# Comparing crystals of space group Amm2 by effective electron mass and maximum zone-centre phonon frequency without LO shift

This page gives calculated effective electron mass and maximum zone-centre phonon frequency without LO shift for 6 crystals of space group Amm2. The calculations were done in VASP at the PBE level.

\begin{tabular}{lrr}
\hline
crystal & electron mass (mₑ) & max. phonon at Γ, no LO shift (cm⁻¹) \\
\hline
Al4SbAs3 & 0.11 & 363.88 \\
Na4SeS & 0.20 & 247.14 \\
Ag4SeS & 0.27 & 295.28 \\
ZrGeO3 & 0.60 & 599.49 \\
BaZr2SnO6 & 0.71 & 686.14 \\
BaCaTi2O6 & 0.80 & 724.26 \\
\hline
\end{tabular}

- The largest effective electron mass in the table belongs to BaCaTi2O6 (0.80 mₑ), the smallest effective electron mass to Al4SbAs3 (0.11 mₑ).
- On the whole, the maximum zone-centre phonon frequency without LO shift and the effective electron mass go up together: a higher maximum zone-centre phonon frequency without LO shift tends to come with a larger effective electron mass.
- Al4SbAs3 and Na4SeS do not follow this. The maximum zone-centre phonon frequency without LO shift of Al4SbAs3 is higher (363.88 cm⁻¹ versus 247.14 cm⁻¹), but its effective electron mass of 0.11 mₑ is smaller than the 0.20 mₑ of Na4SeS.